## The volumes per atom of crystals of space group Fmmm

For 13 crystals of space group Fmmm, the following table gives the volumes per atom as calculated with HSE06 in the unnamed code. Keep in mind that the mean atomic mass column is taken from the formula, not from the calculations.

| crystal | volume per atom (Å³) | mean atomic mass (u) |
|---|---|---|
| HfTaSi | 17.107 | 129 |
| In3Ru2Pb | 21.360 | 126 |
| Sn | 26.899 | 119 |
| TaMoSi | 15.105 | 102 |
| HfMoSi | 16.050 | 101 |
| TaNbSi | 16.073 | 101 |
| ZrTaSi | 17.331 | 100 |
| GaCu5Hg2 | 14.582 | 99 |
| AlCu5Hg2 | 14.501 | 93 |
| NbMoSi | 15.117 | 72 |
| TiMoSi | 14.600 | 57 |
| Ni3CuO4 | 9.972 | 38 |
| Mn3CuO4 | 11.320 | 37 |

The mean atomic mass and the volume per atom mostly go up together in this table: a higher mean atomic mass usually comes with a larger volume per atom. Not every crystal fits, though. TaMoSi has a higher mean atomic mass than ZrTaSi (102 u against 100 u), yet a smaller volume per atom (15.105 Å³ against 17.331 Å³). On average, the volume per atom is 12.594 Å³ for the 4 crystals that contain copper and 17.738 Å³ for the rest. The volume per atom ranges from 9.972 Å³ for Ni3CuO4 up to 26.899 Å³ for Sn.